# Computed values of longitudinal speed of sound and Young's modulus for crystals that contain copper

The following table gives the calculated longitudinal speed of sound and Young's modulus of 21 crystals that contain copper. The calculations were carried out with SevenNet-0 in SevenNet. The mean atomic mass given in the table is not a result of the calculations but follows directly from the formula.

| crystal | longitudinal speed of sound (km/s) | Young's modulus (GPa) | mean atomic mass (u) |
|---|---|---|---|
| CaCuAuSn2 (P1) | 2.98 | 25.92 | 107.60 |
| In7Cu4Sb (R3m) | 3.09 | 29.45 | 98.31 |
| Ga2CuAgTe3Se (P1) | 3.30 | 35.42 | 96.58 |
| FeCu2SiTe4 (Fmm2) | 3.38 | 29.82 | 90.18 |
| Hf2CoCu (P4/mmm) | 3.69 | 61.03 | 119.86 |
| TiCu4GeSe6 (Cm) | 3.71 | 35.41 | 70.71 |
| K2CuAuO4 (Amm2) | 3.73 | 41.84 | 50.34 |
| NiCu2Sn (Amm2) | 4.37 | 78.20 | 76.12 |
| Nb2CuRu (Cmmm) | 4.64 | 81.73 | 87.61 |
| LiNi3Cu3Sn (Amm2) | 4.73 | 102.81 | 61.55 |
| Zn2CuGeO4 (R3m) | 4.84 | 54.96 | 41.37 |
| Cu4SiGeO8 (I-4m2) | 4.95 | 92.67 | 34.49 |
| Al5CuIr (P-6m2) | 5.09 | 82.71 | 55.81 |
| Co3Cu (P-6m2) | 5.14 | 135.54 | 60.09 |
| Al5NiCu4 (C2/m) | 5.25 | 82.42 | 44.78 |
| Co3NiCu2 (C2/m) | 5.28 | 142.21 | 60.43 |
| LaScCu2O4 (C2/m) | 5.32 | 74.46 | 46.87 |
| MgCuO2 (Pm) | 5.49 | 44.41 | 29.96 |
| Cu4SiSnO8 (C2/m) | 5.61 | 96.11 | 37.78 |
| MgBe8CdCu2 (P-4m2) | 6.24 | 112.53 | 27.99 |
| AlGaCu2O4 (Pnnm) | 6.58 | 154.36 | 35.97 |

The longitudinal speed of sound ranges from 2.98 km/s for CaCuAuSn2 to 6.58 km/s for AlGaCu2O4. A tendency is seen for the longitudinal speed of sound to decrease as the mean atomic mass increases: crystals with a higher mean atomic mass mostly show a lower longitudinal speed of sound.

Comparison of Co3NiCu2 with Zn2CuGeO4 shows a departure from this pattern. The mean atomic mass of Co3NiCu2 is higher (60.43 u compared with 41.37 u), whereas its longitudinal speed of sound is higher (5.28 km/s compared with 4.84 km/s). The mean longitudinal speed of sound is 5.64 km/s among the 3 crystals that contain aluminium and 4.47 km/s among the remaining ones.